**Minimum direct gap and effective electron mass for a set of crystals that contain aluminium**

The table lists minimum direct gap and effective electron mass for 12 crystals that contain aluminium, calculated with PBEsol in SIESTA. The mean atomic mass is taken from the formula, not computed.

```
crystal     structure  minimum direct gap (eV)  electron mass (mₑ)  mean atomic mass (u)
AlIn2N3            Cm                    0.673               0.107                    50
AlInAu2S4      P222_1                    0.866               0.209                    83
La2LuAlO6      P4/mmm                    1.094               0.594                    58
Al3Ga2AsP4        R3m                    1.630               0.328                    42
ScAlCdO4          R3m                    1.729               0.314                    35
YScAl2O6        Fm-3m                    1.754               0.618                    28
Al5As2P3          R3m                    2.147               0.318                    38
MgAl2C2         P-3m1                    2.917               0.355                    20
Y2AlGaO6        P-6m2                    3.202               0.444                    37
Al2GaN3            Cm                    3.337               0.265                    28
MgZnAl4O8       F-43m                    4.499               0.350                    23
CaMgAl4O8       F-43m                    4.673               0.372                    21
```

The minimum direct gap is largest for CaMgAl4O8 (4.673 eV) and smallest for AlIn2N3 (0.673 eV). Sorting by mean atomic mass roughly reverses the order by minimum direct gap, with smaller minimum direct gaps mostly among crystals of higher mean atomic mass.

Not every pair fits. Although the mean atomic mass of Y2AlGaO6 is higher than that of YScAl2O6 (37 u, 28 u), its minimum direct gap, 3.202 eV, is larger than the 1.754 eV of YScAl2O6. Likewise, Al5As2P3 has a higher mean atomic mass than ScAlCdO4 (38 u vs. 35 u), while its minimum direct gap is larger (2.147 eV vs. 1.729 eV). If the table is split, the 3 crystals that contain magnesium come to a mean minimum direct gap of 4.030 eV, the rest to 1.826 eV.

Calculations of this kind do not show whether all of these crystals can be made. Some exist only on paper.